Computed minimum direct gap and effective electron mass for crystals that contain calcium

For 11 crystals that contain calcium, the table reports the minimum direct gap and effective electron mass as calculated with LDA in VASP. The calculations use crystal structures relaxed beforehand with another method, PBE. Unlike the other columns, the mean atomic mass follows directly from the formula, not from the calculations. Calculations of this kind do not show whether all of these crystals can be made. Some of them exist only on paper.

```
crystal	structure	mean atomic mass (u)	minimum direct gap (eV)	electron mass (mₑ)
Ca2TiPbO6	P4/mmm	43.12	1.3	0.209
Ba2CaTi3O9	P4/mmm	40.16	1.9	0.564
SrCaSn2O6	P4/mmm	46.11	2.1	0.194
BaCaYBiO6	F-43m	57.13	2.1	0.372
CaZr2SnO6	Pmm2	43.72	3.0	0.647
CaLi2Si2O6	R-3	18.74	3.5	0.494
SrCaZr2O6	P4/mmm	40.61	3.5	0.499
Ba3CaBr8	Pm-3m	90.94	3.6	0.437
BaCaZr2O6	Amm2	45.59	3.6	0.755
CaHfAl2O6	R32	36.85	3.7	0.692
CaClF	P4/nmm	31.51	5.4	0.679
```

At 0.755 mₑ, the effective electron mass of BaCaZr2O6 is the largest in the table. The smallest effective electron mass belongs to SrCaSn2O6, with 0.194 mₑ. Crystals with a larger effective electron mass tend to have a larger minimum direct gap as well, though not in every case. Against the trend, the minimum direct gap of CaZr2SnO6 is smaller than that of Ba3CaBr8, 3.0 eV against 3.6 eV, although its effective electron mass is larger, 0.647 mₑ against 0.437 mₑ. The tendency fails for Ba2CaTi3O9 and CaLi2Si2O6 too. Here Ba2CaTi3O9 has the larger effective electron mass, 0.564 mₑ against 0.494 mₑ, but its minimum direct gap (1.9 eV) is smaller than that of CaLi2Si2O6 (3.5 eV).